### Crystals of two elements: maximum instantaneous d-shell moment and maximum lasting d-shell moment

The maximum instantaneous d-shell moment and maximum lasting d-shell moment given here for 15 crystals of two elements are calculated values (PBEsol+DMFT, w2dynamics). All crystal structures were relaxed beforehand with PBEsol. DMFT describes the paramagnet at 600 K.

```
crystal,structure,max. instantaneous moment of a d shell (μB),max. lasting moment of a d shell (μB)
ZnNi3,Cu3Au type,0.99,0.225
NiCl3,R-3c,1.39,0.691
CoPb,P6/mmm,1.42,0.290
Ti2N,rutile,1.56,0.091
CoCu,CsCl type,1.67,1.126
IrMo,Pmma,1.76,0.102
FeCo,WC type,1.94,0.663
CoPt3,Cu3Au type,1.94,1.673
Mn3Si,P6_3/mmc,2.25,1.157
Al3Fe5,Cmmm,2.44,2.067
AlFe3,Fm-3m,2.54,2.211
FeCo,CsCl type,2.62,2.318
CrN,I4/mmm,2.92,2.678
FePd3,P4/mmm,3.08,2.970
MnAg3,P4/mmm,3.91,3.848
```

The largest maximum instantaneous d-shell moment in the table is found for MnAg3, with 3.91 μB. The smallest maximum instantaneous d-shell moment is that of ZnNi3, with 0.99 μB. For most pairs of crystals in the table, the one with the larger maximum lasting d-shell moment also has the larger maximum instantaneous d-shell moment. Although the maximum lasting d-shell moment of NiCl3 (0.691 μB) is larger than that of IrMo (0.102 μB), the maximum instantaneous d-shell moment of NiCl3 (1.39 μB) is smaller than that of IrMo (1.76 μB). ZnNi3 and Ti2N also depart from the trend. ZnNi3 has the larger maximum lasting d-shell moment (0.225 μB against 0.091 μB) but the smaller maximum instantaneous d-shell moment (0.99 μB against 1.56 μB).